## Calculated minimum direct gaps for crystals that contain gallium

This table collects calculated minimum direct gaps for 10 crystals that contain gallium, obtained with PBE+D3(BJ)+SOC in GPAW. All structures used here had first been relaxed with PBE. The mean atomic mass was not calculated with the method above. It follows from the chemical formula.

```
crystal	mean atomic mass (u)	minimum direct gap (eV)
GaAlN2 (P3m1)	31.2	2.8
GaAlN2 (R3m)	31.2	2.6
GaAlP2 (R3m)	39.7	1.8
AlGa2P3 (P3m1)	43.2	1.8
Ga2CS (R3m)	45.9	1.2
GaP (wurtzite)	50.3	1.3
AlGa2SbP2 (I-4m2)	58.4	0.3
Ga2AsP (R3m)	61.3	0.7
Ga2AsP (P-4m2)	61.3	0.8
GaIn3P4 (P-43m)	67.3	0.6
```

The largest minimum direct gap belongs to GaAlN2 (P3m1), at 2.8 eV, while AlGa2SbP2 has the smallest, at 0.3 eV. Crystals with a larger minimum direct gap mostly have a lower mean atomic mass. The tendency does not hold for Ga2AsP (R3m) and AlGa2SbP2. Although the minimum direct gap of Ga2AsP (R3m) is larger (0.7 eV against 0.3 eV), its mean atomic mass is higher (61.3 u against 58.4 u).